## Calculated formation energy and density of states near the Fermi level of crystals that contain sulfur

The formation energy and density of states near the Fermi level given here for 13 crystals that contain sulfur were calculated, with PBEsol as the method and VASP as the code.

```
crystal             formation energy (eV/atom)  DOS within 0.2 eV of the Fermi level (states/eV per atom)
Au8S (Immm)                               0.27                                                       0.34
NbAu3Te2S2 (Cmm2)                        -0.07                                                       0.25
Cu4TeSeS2 (P3m1)                         -0.12                                                       0.69
Zn2Cu3S5 (I4/mmm)                        -0.29                                                       0.45
Ni6SbS2 (I4mm)                           -0.30                                                       0.81
MgCu2S2 (I4/mmm)                         -0.44                                                       0.03
LaCu2PS2 (I4/mmm)                        -0.46                                                       1.31
FeReS4 (P2/m)                            -0.53                                                       0.32
NbMoS4 (Cmmm)                            -0.75                                                       0.64
NaSr2OsS6 (Fm-3m)                        -0.76                                                       0.88
BaTi2SnS6 (P4/mmm)                       -1.22                                                       0.28
Ti2FeS4 (C2/m)                           -1.27                                                       0.55
LaTi2S4I (P4/mmm)                        -1.44                                                       0.57
```

We see no clear connection between the formation energy and the density of states near the Fermi level among these crystals. Of all entries, LaCu2PS2 has the highest density of states near the Fermi level (1.31 states/eV per atom), while MgCu2S2 has the lowest (0.03 states/eV per atom).